**Calculated values of density, mean nearest-neighbour distance and formation energy for crystals of space group P3m1**

The following table collects the calculated density, mean nearest-neighbour distance and formation energy of 15 crystals of space group P3m1. The calculations were carried out in VASP 6.6.1 at the PBE level. Unlike the other columns, the mean atomic mass is obtained from the formula and not from calculation.

```
crystal      mean atomic mass (u)  density (g/cm³)  mean nearest-neighbour distance (Å)  formation energy (eV/atom)
MgGePN                      35.48             3.41                                2.046                      -0.381
YAgTeO                      85.09             6.02                                2.408                      -1.372
Ga5In3N8                    50.32             6.26                                2.007                      -0.185
Zn3Cd2Hg3S8                 79.95             5.50                                2.458                      -0.470
SiSnPb                     118.00             5.98                                2.694                       0.262
MgCd2Se3                    81.01             4.66                                2.641                      -0.829
Co8Ni3Ir3                   87.44            12.10                                2.497                       0.060
TaC                         96.48            11.38                                2.084                      -0.100
AlGa3Sb4                    90.40             4.99                                2.691                      -0.150
Ru2Mo2CN3                   56.01             8.87                                2.052                       0.233
GaIn2SbN2                   74.86             6.33                                2.211                       0.091
Ca2MgCdO4                   35.11             3.78                                2.180                      -2.323
In3NiAg2Au9                159.44            12.99                                2.719                      -0.025
CuAuSn2                    124.48             9.63                                2.696                      -0.129
Ti8VAlC3N3                  33.68             4.81                                2.202                      -1.063
```

With respect to the mean nearest-neighbour distance, the extremes are In3NiAg2Au9 at 2.719 Å and Ga5In3N8 at 2.007 Å. A higher mean atomic mass goes, as a rule, with a larger mean nearest-neighbour distance. The tendency does not hold for TaC and Zn3Cd2Hg3S8. With a mean atomic mass of 96.48 u, TaC exceeds Zn3Cd2Hg3S8 (79.95 u), but the mean nearest-neighbour distance of TaC, 2.084 Å, is smaller than that of Zn3Cd2Hg3S8, 2.458 Å.